For 17 crystals that contain aluminium, basal-plane phonon-limited hole mobility at 300 K, Poisson's ratio, estimated Vickers hardness and band gap were calculated with r2SCAN using VASP. The results are listed below. The mobility also draws on other calculations: HSE06 bands from VASP, and GGA electron–phonon couplings from Quantum ESPRESSO.

| crystal | structure | basal-plane phonon-limited hole mobility at 300 K (cm²/(V s)) | Poisson's ratio | estimated Vickers hardness (GPa) | band gap (eV) |
|---|---|---|---|---|---|
| AlN | wurtzite | 28 | 0.2393 | 20.24 | 4.94 |
| AlGa2As3 | I-4m2 | 311 | 0.2415 | 6.99 | 1.36 |
| AlGa2P3 | I-4m2 | 182 | 0.2439 | 8.23 | 1.91 |
| Al2GaAs3 | I-4m2 | 245 | 0.2450 | 6.97 | 1.74 |
| Al2BAsP2 | I-4m2 | 435 | 0.2459 | 9.26 | 1.01 |
| Al2GaSb3 | I-4m2 | 597 | 0.2499 | 5.01 | 1.04 |
| Al3SbAs2 | I-4m2 | 682 | 0.2557 | 6.05 | 1.49 |
| Al2AsP | R3m | 322 | 0.2571 | 7.30 | 1.72 |
| Al2GaP3 | I-4m2 | 140 | 0.2579 | 7.85 | 1.91 |
| AlAs | wurtzite | 301 | 0.2600 | 6.59 | 2.11 |
| Al3As2N | I-4m2 | 296 | 0.2641 | 8.53 | 0.66 |
| Al2InAs3 | P3m1 | 398 | 0.2654 | 5.82 | 1.37 |
| Al2InP3 | P3m1 | 154 | 0.2696 | 6.80 | 1.58 |
| AlN | P4_2/mnm | 87 | 0.2712 | 16.33 | 4.53 |
| AlIn2Sb3 | P3m1 | 1189 | 0.2750 | 3.83 | 0.55 |
| AlIn2As3 | P3m1 | 541 | 0.2761 | 5.01 | 0.69 |
| AlAs | P4_2/mnm | 205 | 0.3502 | 3.50 | 1.78 |

Of all entries, AlIn2Sb3 shows the highest basal-plane phonon-limited hole mobility at 300 K and AlN (wurtzite) the lowest: 1189 cm²/(V s) against 28 cm²/(V s). The table shows a tendency for basal-plane phonon-limited hole mobility at 300 K to be lower where band gap is larger. Al3SbAs2 and Al3As2N run against this tendency. Al3SbAs2 has the larger band gap, 1.49 eV against 0.66 eV, yet its basal-plane phonon-limited hole mobility at 300 K is higher: 682 cm²/(V s) against 296 cm²/(V s).